## Young's modulus, bulk modulus and density of crystals that contain chromium: Calculated Values

Calculated with PET-OMAD-S in UPET, the Young's modulus, bulk modulus and density of 16 crystals that contain chromium are collected in the table below.

| crystal | structure | Young's modulus (GPa) | bulk modulus (GPa) | density (g/cm³) |
|---|---|---|---|---|
| CrW | CsCl type | 293.11 | 274 | 14.557 |
| Cr2B | I4/mcm | 422.80 | 267 | 6.965 |
| CrMo3 | Fm-3m | 236.84 | 256 | 9.824 |
| Cr3Si | Pm-3n | 387.15 | 244 | 6.866 |
| CrW2O9 | P-3m1 | 269.63 | 224 | 6.011 |
| CrRe2MoO12 | I4/mmm | 314.49 | 223 | 5.751 |
| CrMoO6 | P4/mmm | 293.68 | 210 | 4.015 |
| CrSi2 | P6_422 | 344.88 | 201 | 5.163 |
| CrW2O9 | Cmmm | 269.46 | 174 | 5.473 |
| CrWO6 | P4/mbm | 245.21 | 168 | 5.652 |
| Cr2MoO9 | Cmmm | 256.87 | 166 | 3.583 |
| CaCrO4 | I4_1/amd | 82.46 | 75 | 3.205 |
| Li2CrO4 | Cmcm | 64.59 | 54 | 2.898 |
| NaLi3Cr2O8 | C2/m | 56.67 | 49 | 2.851 |
| NaLiCrO4 | Cmcm | 44.99 | 44 | 2.766 |
| CrW3O12 | R-3 | 111.09 | 35 | 6.563 |

Crystals with a higher bulk modulus mostly have a higher density as well. CrMoO6 and CrW3O12 run against this tendency: CrMoO6 has the higher bulk modulus (210 GPa against 35 GPa), yet its density is lower, 4.015 g/cm³ against 6.563 g/cm³. At 14.557 g/cm³, the density of CrW is the highest in the set, and at 2.766 g/cm³, that of NaLiCrO4 is the lowest. Averaged over the 11 crystals that contain oxygen, the density is 4.433 g/cm³, against 8.675 g/cm³ for the rest. Not all of these crystals are necessarily makeable, and calculations like these cannot tell. Some exist only on paper.